The table lists the net spin moment per atom and formation energy of 13 crystals that contain nickel, which we calculate with PBEsol in SIESTA.

| crystal | net moment per atom (μB) | formation energy (eV/atom) |
|---|---|---|
| Co2NiCu2 (R3m) | 0.718 | 0.03 |
| Fe3Co2Ni (Cmmm) | 2.031 | 0.00 |
| Co2Ni2SiGe (P3m1) | 0.001 | -0.37 |
| MnCoNi6 (P4/mmm) | 1.084 | -0.03 |
| Fe3Ni2 (Fmmm) | 1.693 | 0.01 |
| Fe2Ni9Pt (P4/mmm) | 0.941 | -0.08 |
| MgFe4NiO8 (F-43m) | 0.429 | -1.47 |
| GaCo4Ni3 (P4/mmm) | 0.958 | -0.06 |
| Al4NiPdO8 (F-43m) | 0.011 | -2.30 |
| Co2NiPt (I4/mmm) | 1.138 | -0.04 |
| Mn2Fe2Ni3Pd (P4mm) | 1.874 | 0.01 |
| Fe3Ni8Rh (C2/m) | 1.192 | -0.07 |
| ZnCdNiO3 (Imm2) | 0.336 | -0.99 |

The table shows a tendency for the formation energy to increase with the net spin moment per atom. A case that does not fit is the comparison of Fe3Ni8Rh (net spin moment per atom 1.192 μB, formation energy -0.07 eV/atom) with Co2NiCu2 (net spin moment per atom 0.718 μB, formation energy 0.03 eV/atom), where the larger net spin moment per atom is accompanied by a lower formation energy.